Below are 8 crystals that contain germanium. We calculated their band gaps with WC, using FLEUR. The structures used here come from an earlier relaxation with PBEsol, which is another method. The mean atomic mass is not a calculated result. It follows from the formula.

| crystal | mean atomic mass (u) | band gap (eV) |
|---|---|---|
| SiGeO4 (I4_1md) | 27.45 | 2.993 |
| Ca4GeBr4 (P-43m) | 61.40 | 0.371 |
| TiNiGe (half-Heusler) | 59.73 | 0.670 |
| Ni3PdGe4 (Pm) | 71.63 | 0.000 |
| HfTi2TaSi4Ge4 (C222) | 71.50 | 0.000 |
| LaCrGe3 (P6_3/mmc) | 81.76 | 0.000 |
| Ge3Sn (Fm-3m) | 84.15 | 0.000 |
| ZrGeO4 (P-42_1m) | 37.98 | 2.511 |

Crystals with a higher mean atomic mass tend to have a smaller band gap.